Computed outward shift of the neighbours and maximum shift of a host atom for a set of carbon vacancies in crystals that contain carbon

This section turns to 13 carbon vacancies in crystals that contain carbon, whose outward shift of the neighbours and maximum shift of a host atom were computed with PET-OMAD-S as implemented in UPET 0.3.1 and are listed in the table that follows.

```
crystal       crystal structure                                               defect  mean outward shift of neighbours (Å)  max. shift of a host atom (Å)
Si5PbC6                      Pm            C vacancy (site 1 of 6), cell of 23 atoms                                 0.205                           0.45
TaSiC2                     P3m1            C vacancy (site 4 of 6), cell of 35 atoms                                 0.109                           0.12
Hf5C3N2                    R-3m            C vacancy (site 2 of 2), cell of 29 atoms                                 0.097                           0.10
TaNbC2                     R-3m                          C vacancy, cell of 27 atoms                                 0.087                           0.09
Ti4CN3                     Cmmm                          C vacancy, cell of 31 atoms                                 0.085                           0.11
SiC                         R3m            C vacancy (site 3 of 5), cell of 39 atoms                                 0.076                           0.09
Si5GeC6                    P3m1            C vacancy (site 4 of 6), cell of 47 atoms                                 0.073                           0.08
HfWC                       P3m1                          C vacancy, cell of 26 atoms                                 0.030                           0.06
TiWPC                     P-6m2                          C vacancy, cell of 31 atoms                                 0.022                           0.09
WC                      WC type                          C vacancy, cell of 35 atoms                                 0.008                           0.03
Nb2CN                      R-3m                          C vacancy, cell of 27 atoms                                 0.006                           0.04
Ti3AlC                    Pm-3m                          C vacancy, cell of 34 atoms                                -0.043                           0.04
NbCr2Al2MoC2               P3m1  C vacancy (next to 3 Cr and 3 Mo), cell of 31 atoms                                -0.065                           0.07
```

The maximum shift of a host atom and the outward shift of the neighbours broadly move together in this set, so that crystals with a larger maximum shift of a host atom mostly show a larger outward shift of the neighbours as well. An exception can be seen in the C vacancy in NbCr2Al2MoC2 compared with the C vacancy in WC, since the C vacancy in NbCr2Al2MoC2 has a larger maximum shift of a host atom (0.07 Å as opposed to 0.03 Å) but a smaller outward shift of the neighbours (-0.065 Å as opposed to 0.008 Å). The largest outward shift of the neighbours in the table is found for the C vacancy in Si5PbC6, namely 0.205 Å, and the smallest for the C vacancy in NbCr2Al2MoC2, namely -0.065 Å.